Using SIESTA 5.4.2 with PBEsol, we calculated the net spin moments per atom of 11 crystals of space group Cmmm, and the results are collected in the table. Geometries come from an earlier relaxation with r2SCAN. Values of mean atomic mass follow from the formula alone.

\begin{tabular}{lrr}
\hline
crystal & mean atomic mass (u) & net moment per atom (μB) \\
\hline
Mn3Cd2Re3Ge4 & 103.23 & 0.749 \\
Mn4AlInB4 & 40.48 & 0.557 \\
AlInFe4B4 & 40.84 & 0.515 \\
NbVO4 & 34.64 & 0.326 \\
VSnO4 & 38.94 & 0.167 \\
HfVO4 & 48.90 & 0.167 \\
TiRuO4 & 35.49 & 0.163 \\
TiRuPb4O8 & 78.98 & 0.143 \\
Ba4TiRuO8 & 59.02 & 0.143 \\
Sr4TiRuO8 & 44.81 & 0.143 \\
Ca4TiRuO8 & 31.23 & 0.143 \\
\hline
\end{tabular}

Splitting the table, the 8 crystals that contain oxygen average 0.174 μB in net spin moment per atom, while the others average 0.607 μB. In this set, knowing the net spin moment per atom of a crystal says little about its mean atomic mass.

Not all of these crystals need be makeable, and calculations of this kind do not decide that. Some exist only on paper.